Mean nearest-neighbour distance, density and band gap across crystals of space group I-43d

Below you'll find 8 crystals of space group I-43d with their mean nearest-neighbour distance, density and band gap. These are calculated values. The method was LDA, run in CP2K. Measured volumes are usually slightly larger than those from LDA. So the densities here are probably slightly too high.

```
crystal,mean nearest-neighbour distance (Å),density (g/cm³),band gap (eV)
Si3Bi4O12,1.7458,7.0,3.900
Sn3N4,2.0200,6.8,0.616
Ga,2.7704,6.7,0.000
Ge3N4,1.8246,6.0,2.421
In4Si3O12,1.7393,5.4,1.351
Zr3N4,2.0505,5.1,1.383
Si3Sb4O12,1.7170,4.9,3.818
Si3N4,1.7353,3.5,4.024
```

Crystals with a larger band gap mostly have a smaller mean nearest-neighbour distance. It is a tendency, not a strict rule. Ge3N4 is one case that doesn't fit. Its band gap of 2.421 eV is larger than the 1.351 eV of In4Si3O12. Its mean nearest-neighbour distance of 1.8246 Å is larger than the 1.7393 Å of In4Si3O12. The 4 crystals that contain silicon have a mean band gap of 3.273 eV. The others average 1.105 eV. For band gap, Si3N4 is at the top with 4.024 eV. Ga is at the bottom with 0.000 eV.